We computed mean nearest-neighbour distance, density and formation energy with r2SCAN in the unnamed code for 16 crystals that contain platinum, and the table gives the results. The mean atomic mass column is not a result of the calculations but follows from the formula.

| crystal | structure | mean nearest-neighbour distance (Å) | mean atomic mass (u) | density (g/cm³) | formation energy (eV/atom) |
|---|---|---|---|---|---|
| Ti2TaCu6Pt3 | Pmm2 | 2.6170 | 104 | 12.41 | -0.20 |
| TiAu7Pt | Imm2 | 2.7569 | 180 | 17.43 | -0.14 |
| Co3Pt2Si10 | C2/m | 2.2995 | 57 | 6.81 | -0.43 |
| PdPt3Se8 | R-3 | 2.5491 | 110 | 9.26 | -0.22 |
| Al4Pt | I4/mmm | 2.7337 | 61 | 6.54 | -0.40 |
| Rb2PtC2 | P-3m1 | 2.1637 | 78 | 4.93 | -0.21 |
| FeNiPt2 | P4/mmm | 2.6514 | 126 | 15.49 | -0.31 |
| PtRhIr2 | P4/mmm | 2.6393 | 171 | 19.28 | 0.25 |
| Co2PtSi6 | Immm | 2.3207 | 53 | 6.57 | -0.44 |
| YCdPt2P | P4/nmm | 2.6394 | 124 | 10.67 | -0.71 |
| CuPt7 | Fm-3m | 2.7600 | 179 | 19.95 | -0.09 |
| Fe3Pt | Cu3Au type | 2.6479 | 91 | 11.47 | -0.15 |
| TaAgPt3 | Cm | 2.7483 | 175 | 18.28 | -0.45 |
| TaPt3 | Cu3Au type | 2.8078 | 192 | 20.32 | -0.57 |
| Al3GaPt2 | Pn-3m | 2.5578 | 90 | 8.71 | -0.89 |
| NbPtIrRu | P4mm | 2.6742 | 145 | 15.89 | -0.23 |

Of all entries, TaPt3 has the largest mean nearest-neighbour distance, at 2.8078 Å, and Rb2PtC2 the smallest, at 2.1637 Å. There is a clear tendency in the table for a larger mean nearest-neighbour distance to come with a higher mean atomic mass. The tendency does not hold for Al4Pt compared with PdPt3Se8. Although the mean nearest-neighbour distance of Al4Pt is larger, at 2.7337 Å against 2.5491 Å, its mean atomic mass of 61 u is lower than the 110 u of PdPt3Se8. With mean nearest-neighbour distances of 2.7569 Å and 2.7337 Å, TiAu7Pt and Al4Pt are almost alike in this respect, yet their mean atomic masses differ clearly (180 u and 61 u).